## Net spin moments per atom of crystals of space group C2/m that contain oxygen: Calculated Values

This table covers 16 crystals of space group C2/m that contain oxygen. Their net spin moments per atom come from PBE+U calculations run in GPAW 26.7.0. All calculations use structures previously relaxed with PBE. Unlike the other columns, the mean atomic mass follows directly from the formula.

```
crystal     mean atomic mass (u)  net moment per atom (μB)
Co2TeO                        65                      0.00
Ti2TaNbO8                     41                      0.07
Nb2NiSnO8                     41                      0.17
Cu2As2O7                      35                      0.18
Li2ZrNiO4                     28                      0.25
NaNiO2                        28                      0.25
Li2TaMn3O8                    35                      0.29
Li2NbMn3O8                    29                      0.29
Li3V2SbO6                     28                      0.33
Na2CrInO4                     35                      0.38
FeH4Cl2O2                     18                      0.44
NaVO2                         26                      0.50
V2MnO6                        28                      0.56
MnH4Cl2O2                     18                      0.56
MnFeS2O8                      25                      0.75
NaMnO2                        27                      1.00
```

- NaMnO2 has the largest net spin moment per atom, 1.00 μB, while Co2TeO has the smallest, 0.00 μB.
- Crystals with a higher mean atomic mass mostly have a smaller net spin moment per atom.
- Compare Na2CrInO4 with Li2ZrNiO4: the mean atomic mass is 35 u against 28 u, while the net spin moment per atom is 0.38 μB against 0.25 μB, so Na2CrInO4 has the larger net spin moment per atom despite the higher mean atomic mass.
- Of the crystals listed, 6 contain manganese. Their mean net spin moment per atom is 0.57 μB, while that of the others is 0.26 μB.